## A table of crystals of space group P4/mmm and their volume per atom, Fermi velocity and minimum optical phonon frequency

We calculated the volume per atom, Fermi velocity and minimum optical phonon frequency of 11 crystals of space group P4/mmm. The method was PBEsol, and the program was VASP 6.6.1. The results fill the table below.

```
crystal  volume per atom (Å³)  mean Fermi velocity (×10⁵ m/s)  min. optical phonon at Γ (cm⁻¹)
CoMo                    12.50                             5.4                           181.68
PdRu                    13.89                             4.1                           164.78
FeCo2Pt                 11.92                             3.2                           133.33
CuAgPt2                 14.57                             4.0                            97.53
InPt2Ir                 15.67                             4.7                           100.60
SrMg2Tl                 28.75                             6.4                            66.65
Y2GaAg                  22.44                             3.4                            96.62
Ta2CN                   10.73                             9.7                           113.97
HgGeTeS                 23.71                             7.1                          −190.64
Ga2Ru                   16.57                             8.6                           126.46
HfTaB2                  12.67                             7.8                           139.54
```

The volume per atom and the Fermi velocity vary here without a clear connection. On average, the Fermi velocity is 4.0 ×10⁵ m/s for the 3 crystals that contain platinum, and 6.6 ×10⁵ m/s for the others. In the table, a negative phonon frequency stands for an imaginary one. An imaginary frequency means the structure is not stable in this form.